# Formation energy and mean nearest-neighbour distance of crystals that contain carbon

Each row gives formation energy and mean nearest-neighbour distance for one of 10 crystals that contain carbon. The values come from rev-vdW-DF2 calculations in VASP 6.6.1.

```
crystal            formation energy (eV/atom)  mean nearest-neighbour distance (Å)
LiC12 (P6/mmm)                          −0.06                                 1.50
TaSi2C3 (Imm2)                           0.28                                 1.82
CO (zinc blende)                         2.13                                 1.88
SiC (wurtzite)                          −0.28                                 1.89
SiSnC2 (P-3m1)                           0.84                                 2.01
SiGeSn3C3 (P3m1)                         0.43                                 2.05
GaCBr (P-3m1)                           −0.05                                 2.08
Si7Ge4PbC4 (P3m1)                        0.18                                 2.19
VSnPbC (P3m1)                            0.35                                 2.38
Sn6C (P-31c)                             0.43                                 2.47
```

For CO the formation energy is 2.13 eV/atom, the highest value here. For SiC it is −0.28 eV/atom, the lowest value. In this table the mean nearest-neighbour distance and the formation energy show no clear relation.